# Table of distance to the site's neighbours and maximum gap near the Fermi level for chlorine-doped crystals

The distance to the site's neighbours and maximum gap near the Fermi level of 12 chlorine-doped crystals are collected here. Each value is the result of a calculation with rev-vdW-DF2 in VASP 6.6.1.

| crystal | crystal structure | defect | mean distance to neighbours (Å) | max. gap near the Fermi level (eV) |
|---|---|---|---|---|
| WMoTe2Se2 | P3m1 | Cl-doped, cell of 24 atoms | 2.5227 | 0.433 |
| PbSb2Te4 | R-3m | Cl-doped, cell of 28 atoms | 2.9544 | 0.247 |
| W3MoSe5S3 | P3m1 | Cl-doped, cell of 36 atoms | 2.5087 | 0.580 |
| GeSb2Te3S | R3m | Cl-doped, cell of 28 atoms | 3.0146 | 0.220 |
| W4SeS7 | P3m1 | Cl-doped, cell of 36 atoms | 2.5409 | 0.303 |
| W4Te2Se3S3 | P3m1 | Cl-doped, cell of 36 atoms | 2.4865 | 0.203 |
| ZrHfS4 | P-3m1 | Cl-doped, cell of 24 atoms | 2.6714 | 0.774 |
| BiSI | Pnma | Cl-doped, cell of 24 atoms | 2.9108 | 1.607 |
| HgSe | P3_221 | Cl-doped, cell of 24 atoms | 2.7091 | 0.376 |
| WSeS | P-6m2 | Cl-doped, cell of 24 atoms | 2.5528 | 0.572 |
| WMo3Se3S5 | Pm | Cl-doped, cell of 24 atoms | 2.5309 | 0.545 |
| WSe2 | P6_3/mmc | Cl-doped, cell of 24 atoms | 2.5138 | 0.267 |

At one end of the distance to the site's neighbours column stands Cl-doped GeSb2Te3S with 3.0146 Å. At the other end stands Cl-doped W4Te2Se3S3 with 2.4865 Å. Knowing the distance to the site's neighbours of a crystal here says little about its maximum gap near the Fermi level. The 8 crystals that contain selenium have a mean distance to the site's neighbours of 2.5457 Å. For the others, the mean is 2.8878 Å.